# Computed minimum direct gaps of crystals of space group P3m1

The values of minimum direct gaps below were calculated, not measured. They cover 8 crystals of space group P3m1 and were obtained with HSE06 in VASP. Structure relaxation was done separately, with r2SCAN. The mean atomic mass comes directly from the formula, not from the calculations.

| crystal | mean atomic mass (u) | minimum direct gap (eV) |
|---|---|---|
| Cd3HgTe2Se2 | 119 | 0.551 |
| Al6SbP5 | 37 | 1.079 |
| Al5BN6 | 19 | 5.537 |
| Si11Ge | 32 | 1.610 |
| MgPb2Se2S | 105 | 1.201 |
| Al6SbAs3P2 | 48 | 1.193 |
| Al5BAs6 | 50 | 0.896 |
| Al5BP6 | 28 | 1.645 |

Where the mean atomic mass is higher, the minimum direct gap is usually smaller. MgPb2Se2S and Al6SbP5 go against the tendency. The mean atomic mass is higher for MgPb2Se2S, at 105 u against 37 u. Its minimum direct gap is still larger, at 1.201 eV against 1.079 eV. For the 3 crystals that contain boron, the mean minimum direct gap is 2.693 eV. For the rest it is 1.127 eV. Of all entries, Al5BN6 has the largest minimum direct gap (5.537 eV). Cd3HgTe2Se2 has the smallest (0.551 eV). The minimum direct gap decreases steadily along Al5BN6 5.537 eV, Al5BP6 1.645 eV, Al5BAs6 0.896 eV. Only one element changes, going down its group.